The table holds calculated density and volume per atom. It covers 11 crystals with the fcc structure. The calculations used PBE in the unnamed code. PBE slightly overestimates volumes as a rule. This makes densities slightly too low.

```
crystal  density (g/cm³)  volume per atom (Å³)
F                    3.1                 10.21
Si                   3.4                 13.85
Ti                   4.6                 17.39
Br                   5.1                 26.27
V                    6.1                 13.90
Ga                   6.1                 18.98
La                   6.3                 36.79
Cr                   7.3                 11.88
Sb                   7.4                 27.50
Te                   7.5                 28.24
Lu                  10.1                 28.91
```

The density ranges from 3.1 g/cm³ for F to 10.1 g/cm³ for Lu. The volume per atom and the density tend to rise together. A larger volume per atom usually comes with a higher density.

Not every pair fits. For Br the volume per atom is 26.27 Å³ and the density is 5.1 g/cm³. For Cr they are 11.88 Å³ and 7.3 g/cm³. The density of Br is lower, although its volume per atom is larger. The tendency also fails for La compared with Sb. La has the larger volume per atom (36.79 Å³ against 27.50 Å³). Its density is nevertheless lower (6.3 g/cm³ against 7.4 g/cm³). For any crystal, density equals mean atomic mass over volume per atom. In u and Å³, the conversion factor to g/cm³ is 1.6605.